Calculated change in volume per atom and distance to the site's neighbours of point defects in crystals that contain barium

For each of 11 point defects in crystals that contain barium, the change in volume per atom and distance to the site's neighbours were calculated using PBEsol as implemented in GPAW, and the results are collected in the following table.

```
crystal	crystal structure	defect	change in volume (%)	mean distance to neighbours (Å)
BaTe2	I4/mcm	25% Cs	3.545	3.7500
K3BaSe2Cl	P4/mmm	Te-doped, cell of 28 atoms	2.162	3.3012
Ba2TeS	R-3m	25% As, −0.75% biaxial strain in the (0001) plane	1.047	3.2577
Ba2BrClF2	P4mm	O-doped, cell of 24 atoms	-0.767	3.0722
Ba2CaWS6	I4/m	Y-doped, cell of 30 atoms	-2.983	3.0564
BaAlBO3F2	P-62c	16.7% La	-1.047	2.8053
BaIr2P2	I4/mmm	25% As	1.992	2.4977
Ba2ZrHfO6	P4/mmm	16.7% N	1.889	2.1576
BaTiO3	Pmm2	16.7% C, +1.5% biaxial strain in the (100) plane	4.021	2.1318
BaSrNb2O6	P4/mmm	8.33% N	0.151	1.9760
Ba2CuO3	Immm	16.7% N	0.135	1.9645
```

The distance to the site's neighbours ranges from 1.9645 Å for Ba2CuO3 with 16.7% N to 3.7500 Å for BaTe2 with 25% Cs. For the crystals considered here, knowing the change in volume per atom gives little indication of the distance to the site's neighbours. The mean distance to the site's neighbours is 2.2070 Å for the 5 crystals that contain oxygen and 3.1559 Å for those that do not.